The density and volume per atom of crystals of space group Pnnm

For 6 crystals of space group Pnnm, the density and volume per atom given below were calculated with PBEsol using VASP 6.6.1. The mean atomic mass is not a calculated result but follows directly from the chemical formula.

| crystal | density (g/cm³) | mean atomic mass (u) | volume per atom (Å³) |
|---|---|---|---|
| MoS2 | 5.57 | 53 | 15.9 |
| PbS2 | 5.50 | 90 | 27.3 |
| SnO2 | 6.84 | 50 | 12.2 |
| MgH2 | 1.45 | 9 | 10.0 |
| FeB4 | 4.67 | 20 | 7.0 |
| CdO2 | 6.07 | 48 | 13.2 |

The volume per atom ranges from 7.0 Å³ for FeB4 to 27.3 Å³ for PbS2. The mean atomic mass and the volume per atom tend to rise together in this table. Take SnO2 and CdO2. The mean atomic mass of SnO2 is higher, 50 u against 48 u, but its volume per atom, 12.2 Å³, is smaller than that of CdO2, 13.2 Å³.